## Results for cobalt-doped crystals that contain oxygen: distance to the site's neighbours and change in volume per atom

For 9 cobalt-doped crystals that contain oxygen, the table shows distance to the site's neighbours and change in volume per atom. These are results of MACE-MPA-0 calculations run in MACE 0.3.16.

| crystal | crystal structure | defect | mean distance to neighbours (Å) | change in volume (%) |
|---|---|---|---|---|
| LiRhO2 | Fd-3m | Co-doped, cell of 32 atoms | 2.19 | 0.8 |
| LiAlO2 | P3m1 | Co-doped, cell of 36 atoms | 2.00 | 0.5 |
| ZnAl2O4 | spinel | Co-doped, cell of 28 atoms | 1.95 | 0.4 |
| NaLiTaNbO6 | R3 | Co-doped, cell of 40 atoms | 2.20 | 0.2 |
| Fe2S3O12 | R-3 | Co-doped, cell of 34 atoms | 2.03 | 0.0 |
| TiTaO4 | I4_1md | Co-doped, cell of 36 atoms | 2.12 | 0.0 |
| Ti2GaCuO6 | R3 | Co-doped, cell of 40 atoms | 2.03 | 0.0 |
| YFe3B4O12 | R32 | Co-doped, cell of 40 atoms | 2.05 | -0.2 |
| SrTiO3 | I4/mcm | Co-doped, cell of 40 atoms | 1.95 | -0.8 |

There is no clear relation between the distance to the site's neighbours and the change in volume per atom in this table. The smallest change in volume per atom is that of Co-doped SrTiO3, -0.8 %. The largest is that of Co-doped LiRhO2, 0.8 %.